The table below lists outward shift of the neighbours and maximum shift of a host atom for 10 nitrogen vacancies in crystals that contain nitrogen, all calculated with PBEsol in VASP 6.6.1.

```json
[
  {"crystal": "YN", "crystal structure": "rock salt", "defect": "N vacancy, cell of 31 atoms", "mean outward shift of neighbours (Å)": 0.077, "max. shift of a host atom (Å)": 0.077},
  {"crystal": "SiGeN2O", "crystal structure": "Cm", "defect": "N vacancy (next to 2 Ge and 1 Si), cell of 29 atoms", "mean outward shift of neighbours (Å)": -0.109, "max. shift of a host atom (Å)": 0.254},
  {"crystal": "NbCr2MoN2", "crystal structure": "P4mm", "defect": "N vacancy (next to 1 Cr, 4 Mo and 1 Nb), cell of 23 atoms", "mean outward shift of neighbours (Å)": -0.122, "max. shift of a host atom (Å)": 0.182},
  {"crystal": "ScAlGa3InN6", "crystal structure": "R3", "defect": "N vacancy (next to 3 Ga and 1 In), cell of 23 atoms", "mean outward shift of neighbours (Å)": -0.056, "max. shift of a host atom (Å)": 0.323},
  {"crystal": "Hf5CN4", "crystal structure": "R-3m", "defect": "N vacancy (site 1 of 2), cell of 29 atoms", "mean outward shift of neighbours (Å)": 0.057, "max. shift of a host atom (Å)": 0.076},
  {"crystal": "AlGa3P2N2", "crystal structure": "P3m1", "defect": "N vacancy (next to 4 Ga), cell of 31 atoms", "mean outward shift of neighbours (Å)": -0.104, "max. shift of a host atom (Å)": 0.616},
  {"crystal": "YAl2N3", "crystal structure": "Cmc2_1", "defect": "N vacancy (3-fold site), cell of 35 atoms", "mean outward shift of neighbours (Å)": 0.005, "max. shift of a host atom (Å)": 0.081},
  {"crystal": "TaN", "crystal structure": "WC type", "defect": "N vacancy, cell of 35 atoms", "mean outward shift of neighbours (Å)": 0.007, "max. shift of a host atom (Å)": 0.009},
  {"crystal": "Zr2AlN", "crystal structure": "P6_3/mmc", "defect": "N vacancy, cell of 31 atoms", "mean outward shift of neighbours (Å)": 0.057, "max. shift of a host atom (Å)": 0.059},
  {"crystal": "GaAlN2", "crystal structure": "Cm", "defect": "N vacancy (site 3 of 6), cell of 35 atoms", "mean outward shift of neighbours (Å)": -0.044, "max. shift of a host atom (Å)": 0.117}
]
```

The maximum shift of a host atom is largest for the N vacancy in AlGa3P2N2, at 0.616 Å, and smallest for the N vacancy in TaN, at 0.009 Å. In most cases a larger outward shift of the neighbours goes along with a smaller maximum shift of a host atom. The N vacancy in YN goes against this: its outward shift of the neighbours is larger than that of the N vacancy in TaN (0.077 Å against 0.007 Å), yet its maximum shift of a host atom is larger (0.077 Å against 0.009 Å). Another exception is the N vacancy in ScAlGa3InN6 compared with the N vacancy in NbCr2MoN2. The N vacancy in ScAlGa3InN6 has the larger outward shift of the neighbours (-0.056 Å against -0.122 Å), yet its maximum shift of a host atom of 0.323 Å is larger than the 0.182 Å of the N vacancy in NbCr2MoN2. Crystals that contain gallium (3 of them) average 0.352 Å in maximum shift of a host atom, compared with 0.105 Å for the remainder.